### Computed volume per atom and longitudinal speed of sound: crystals of 5 elements

Each row of the table below is one of 19 crystals of 5 elements. The columns give the volume per atom and longitudinal speed of sound, which we calculated with PBEsol in Quantum ESPRESSO 7.5.

| crystal | structure | volume per atom (Å³) | longitudinal speed of sound (km/s) |
|---|---|---|---|
| ZrSiGeSnO8 | I-4m2 | 11.3 | 7.61 |
| BaSrZrTiO6 | F-43m | 13.2 | 7.29 |
| BaSrHfTiO6 | F-43m | 13.1 | 6.80 |
| BaSrTiSnO6 | F-43m | 13.0 | 6.97 |
| ScZnAlSnN4 | Pm | 12.8 | 6.87 |
| Na2ScH4ClO4 | P4/nmm | 12.9 | 4.75 |
| ZrHfTiGeO8 | I-4 | 10.4 | 6.49 |
| AlIn2Si3C3N3 | P31m | 11.8 | 8.26 |
| Ba2SrAl3Si3H3 | R3 | 19.7 | 5.42 |
| Ba3Al3SiGe2H3 | R3 | 20.6 | 4.84 |
| Al2InSi3C3N3 | P31m | 11.1 | 9.44 |
| AlGa2InAsP3 | Pm | 22.1 | 5.60 |
| BaSrNiMoO6 | F-43m | 12.3 | 6.33 |
| AlCdCuHgSe4 | I-4 | 24.6 | 3.82 |
| ZrHfSiGeO8 | I-4 | 10.0 | 7.35 |
| ZrHfSiGeO8 | I-4m2 | 11.2 | 7.53 |
| KNaTaNbO6 | Pmmm | 12.4 | 7.84 |
| BaSrNbAlO6 | F-43m | 12.2 | 7.31 |
| MgZnAl2Ga2O8 | Imm2 | 10.0 | 7.93 |

The longitudinal speed of sound was highest for Al2InSi3C3N3 at 9.44 km/s and lowest for AlCdCuHgSe4 at 3.82 km/s. When we sorted the crystals by volume per atom, the longitudinal speed of sound mostly went the other way: where the volume per atom was larger, the longitudinal speed of sound was usually lower. The trend breaks for KNaTaNbO6 and ZrHfTiGeO8. Although the volume per atom of KNaTaNbO6 is larger (12.4 Å³, compared with 10.4 Å³ for ZrHfTiGeO8), the longitudinal speed of sound of KNaTaNbO6 is higher (7.84 km/s, compared with 6.49 km/s). Among the crystals, 3 contain hydrogen. Their mean longitudinal speed of sound was 5.00 km/s, while the others had a mean longitudinal speed of sound of 7.09 km/s.